The volume per atom and minimum optical phonon frequency of crystals of space group Pmm2 as calculated

This table holds calculated volume per atom and minimum optical phonon frequency for 8 crystals of space group Pmm2. I ran the calculations in the unnamed plane-wave code at the r2SCAN level.

```
crystal,volume per atom (Å³),min. optical phonon at Γ (cm⁻¹)
TaVN2,9.7,243
BeCdSeS,20.9,86
MgZn5Se6,23.3,44
YZrHf2,24.6,74
BeCdTeSe,25.4,67
AlGaSbAs,25.9,75
Ga4BiSbAs2,26.4,45
Hg4SeS3,26.9,16
```

Where the minimum optical phonon frequency is higher, the volume per atom tends to be smaller. I note AlGaSbAs and MgZn5Se6 as one departure from the rule. The minimum optical phonon frequency of AlGaSbAs (75 cm⁻¹) is higher than that of MgZn5Se6 (44 cm⁻¹), and still its volume per atom, 25.9 Å³, is larger than 23.3 Å³.